**Formation energy, density and maximum zone-centre phonon frequency without LO shift for crystals that contain potassium**

Calculated formation energy, density and maximum zone-centre phonon frequency without LO shift of 9 crystals that contain potassium are given below. Method: PET-OMAD-S. Program: UPET 0.3.1. Mean atomic mass: from the formula, not from the calculations.

```
crystal	structure	formation energy (eV/atom)	density (g/cm³)	mean atomic mass (u)	max. phonon at Γ, no LO shift (cm⁻¹)
K5NaSe3	P-62m	-0.919	2.4	50.60	243.1
K2PtC2	P-3m1	-0.034	4.2	59.46	1790.4
KGaS2	I-42d	-1.024	2.9	43.24	366.3
K2Bi4S7	C2/c	-0.601	5.1	87.58	310.8
K3Sb2Cl9	P321	-1.390	2.5	48.56	291.0
CsKNaYCl6	F-43m	-2.146	2.8	49.66	288.4
K10IN3	P-6m2	0.171	1.8	39.99	266.0
K2Zr2Au2PN3	Fmm2	-0.553	5.1	72.76	752.4
K2TlBiCl6	Fm-3m	-1.350	3.3	70.43	262.5
```

The maximum zone-centre phonon frequency without LO shift of K2PtC2, 1790.4 cm⁻¹, is the highest in the table. That of K5NaSe3, 243.1 cm⁻¹, is the lowest. Crystals with a higher maximum zone-centre phonon frequency without LO shift mostly have a higher density as well. K3Sb2Cl9 and K2TlBiCl6 depart from this. The maximum zone-centre phonon frequency without LO shift of K3Sb2Cl9 is higher (291.0 cm⁻¹ against 262.5 cm⁻¹), but its density is lower (2.5 g/cm³ against 3.3 g/cm³).